## Calculated density of states near the Fermi level, formation energy and Fermi velocity of crystals of two elements

Listed below are the calculated density of states near the Fermi level, formation energy and Fermi velocity of 12 crystals of two elements. All values come from PBE+D3 calculations carried out in GPAW 26.7.0.

| crystal | DOS within 0.2 eV of the Fermi level (states/eV per atom) | formation energy (eV/atom) | mean Fermi velocity (×10⁵ m/s) |
|---|---|---|---|
| CaHg (CsCl type) | 0.6 | -0.56 | 7.8 |
| InS (rock salt) | 0.5 | -0.50 | 7.7 |
| BaHg (CsCl type) | 0.7 | -0.50 | 6.7 |
| InSe (rock salt) | 0.5 | -0.47 | 8.4 |
| LiPb (CsCl type) | 0.3 | -0.30 | 14.2 |
| Li2H (CdI2 type) | 0.2 | -0.27 | 6.8 |
| NaIn2 (I4/mmm) | 0.3 | -0.17 | 9.2 |
| AuSn (R-3m) | 0.4 | -0.16 | 13.4 |
| CdAg (CsCl type) | 0.3 | -0.15 | 14.4 |
| ZnAg (CsCl type) | 0.2 | -0.14 | 14.1 |
| Na2H (CdI2 type) | 0.2 | -0.06 | 7.6 |
| SnC (NiAs type) | 0.3 | 1.38 | 6.3 |

The highest formation energy in the table belongs to SnC, at 1.38 eV/atom, and the lowest to CaHg, at -0.56 eV/atom. The density of states near the Fermi level broadly runs against the formation energy: where the formation energy is higher, the density of states near the Fermi level is mostly lower. The tendency does not hold for every pair. For SnC, the formation energy is higher than for Li2H (1.38 eV/atom and -0.27 eV/atom), but the density of states near the Fermi level is higher (0.3 states/eV per atom and 0.2 states/eV per atom).